Crystals that contain iodine compared by band gap, effective hole mass and effective electron mass

This table covers 14 crystals that contain iodine. For each, it gives the band gap, effective hole mass and effective electron mass, calculated with optB88-vdW in CP2K 2026.2.

```
crystal    structure  band gap (eV)  hole mass (mₑ)  electron mass (mₑ)
Pb3I5Br         P3m1            2.1             1.5                0.49
Rb4IBr3        Pm-3m            4.0             1.2                0.36
Rb4I3Br        Pm-3m            3.8             1.1                0.34
SnPbI4          R-3m            2.0             0.9                0.36
CsI        CsCl type            3.7             0.8                0.28
SrPbPI           R3m            1.6             0.8                0.31
LiYI2F2          R3m            1.1             0.8                2.55
YAgI2F2          R3m            0.6             0.7                2.85
ZrIN            R-3m            0.7             0.7                0.89
SrPbAsI          R3m            1.4             0.7                0.32
SrPbSbI          R3m            1.3             0.5                0.28
Tl2SnPbI6       P4/m            1.2             0.2                0.18
CsSnICl2      P4/mmm            0.6             0.1                0.12
CsSnI2Cl      P4/mmm            0.6             0.1                0.12
```

In the series SrPbPI 0.8 mₑ, SrPbAsI 0.7 mₑ, SrPbSbI 0.5 mₑ, one element moves down its group. The effective hole mass falls at each step. Effective hole mass and band gap mostly rise together. A larger effective hole mass usually comes with a larger band gap. Compare LiYI2F2 with SrPbAsI. The effective hole mass of LiYI2F2 is larger, at 0.8 mₑ against 0.7 mₑ. But its band gap is smaller, at 1.1 eV against 1.4 eV. The 3 crystals that contain bromine have a mean effective hole mass of 1.3 mₑ. The others have a mean of 0.6 mₑ.